### Defect formation energy, outward shift of the neighbours and maximum shift of a host atom across chromium vacancies

For 15 chromium vacancies the defect formation energy, outward shift of the neighbours and maximum shift of a host atom were computed with PBEsol, using VASP 6.6.1, and the results are listed below.

```json
[
  {"crystal": "Ti3CrN4", "crystal structure": "P4/mmm", "defect": "Cr vacancy, cell of 31 atoms", "defect formation energy (eV)": 0.685, "mean outward shift of neighbours (Å)": 0.07, "max. shift of a host atom (Å)": 0.078},
  {"crystal": "CrGaO3", "crystal structure": "R3c", "defect": "Cr vacancy, cell of 39 atoms", "defect formation energy (eV)": 4.332, "mean outward shift of neighbours (Å)": 0.14, "max. shift of a host atom (Å)": 0.227},
  {"crystal": "Cr3WO8", "crystal structure": "Cmmm", "defect": "Cr vacancy (site 1 of 2), cell of 23 atoms", "defect formation energy (eV)": 4.889, "mean outward shift of neighbours (Å)": 0.17, "max. shift of a host atom (Å)": 0.269},
  {"crystal": "CrFeO3", "crystal structure": "R32", "defect": "Cr vacancy, cell of 39 atoms", "defect formation energy (eV)": 3.378, "mean outward shift of neighbours (Å)": 0.17, "max. shift of a host atom (Å)": 0.211},
  {"crystal": "CrCuSO", "crystal structure": "Pm", "defect": "Cr vacancy (6-fold site), cell of 31 atoms", "defect formation energy (eV)": 1.685, "mean outward shift of neighbours (Å)": 0.17, "max. shift of a host atom (Å)": 0.415},
  {"crystal": "CrMoN2", "crystal structure": "P6_3/mmc", "defect": "Cr vacancy, cell of 31 atoms", "defect formation energy (eV)": 0.473, "mean outward shift of neighbours (Å)": 0.04, "max. shift of a host atom (Å)": 0.084},
  {"crystal": "CrB2", "crystal structure": "P6/mmm", "defect": "Cr vacancy, cell of 23 atoms", "defect formation energy (eV)": -0.036, "mean outward shift of neighbours (Å)": -0.04, "max. shift of a host atom (Å)": 0.041},
  {"crystal": "CrHO2", "crystal structure": "Cm", "defect": "Cr vacancy, cell of 31 atoms", "defect formation energy (eV)": 3.909, "mean outward shift of neighbours (Å)": 0.16, "max. shift of a host atom (Å)": 0.229},
  {"crystal": "Cr3MoB4", "crystal structure": "Amm2", "defect": "Cr vacancy (site 1 of 2), cell of 23 atoms", "defect formation energy (eV)": 2.577, "mean outward shift of neighbours (Å)": -0.03, "max. shift of a host atom (Å)": 0.057},
  {"crystal": "Cr3Si", "crystal structure": "Pm-3n", "defect": "Cr vacancy, cell of 31 atoms", "defect formation energy (eV)": 2.079, "mean outward shift of neighbours (Å)": -0.02, "max. shift of a host atom (Å)": 0.074},
  {"crystal": "NbCr2", "crystal structure": "cubic Laves", "defect": "Cr vacancy, cell of 23 atoms", "defect formation energy (eV)": 2.762, "mean outward shift of neighbours (Å)": -0.07, "max. shift of a host atom (Å)": 0.074},
  {"crystal": "Cr2AlC", "crystal structure": "P6_3/mmc", "defect": "Cr vacancy, cell of 31 atoms", "defect formation energy (eV)": 2.000, "mean outward shift of neighbours (Å)": -0.08, "max. shift of a host atom (Å)": 0.079},
  {"crystal": "MnCr2O4", "crystal structure": "I4_1md", "defect": "Cr vacancy, cell of 27 atoms", "defect formation energy (eV)": 3.153, "mean outward shift of neighbours (Å)": 0.20, "max. shift of a host atom (Å)": 0.258},
  {"crystal": "CrAuS2", "crystal structure": "R-3m", "defect": "Cr vacancy, cell of 31 atoms", "defect formation energy (eV)": 3.212, "mean outward shift of neighbours (Å)": 0.05, "max. shift of a host atom (Å)": 0.240},
  {"crystal": "Cr2CoO4", "crystal structure": "spinel", "defect": "Cr vacancy, cell of 27 atoms", "defect formation energy (eV)": 2.609, "mean outward shift of neighbours (Å)": 0.20, "max. shift of a host atom (Å)": 0.246}
]
```

- If you take only the 7 crystals that contain oxygen, their mean outward shift of the neighbours is 0.17 Å. For the others it is -0.01 Å.
- On the whole, the maximum shift of a host atom rises along with the outward shift of the neighbours: where the outward shift of the neighbours is larger, the maximum shift of a host atom is usually larger too.
- The Cr vacancy in CrFeO3 goes against this. Its outward shift of the neighbours is larger than that of the Cr vacancy in CrAuS2 (0.17 Å against 0.05 Å), yet its maximum shift of a host atom is smaller (0.211 Å against 0.240 Å).

The defect energies are for neutral defects, with atoms exchanged with the pure elements.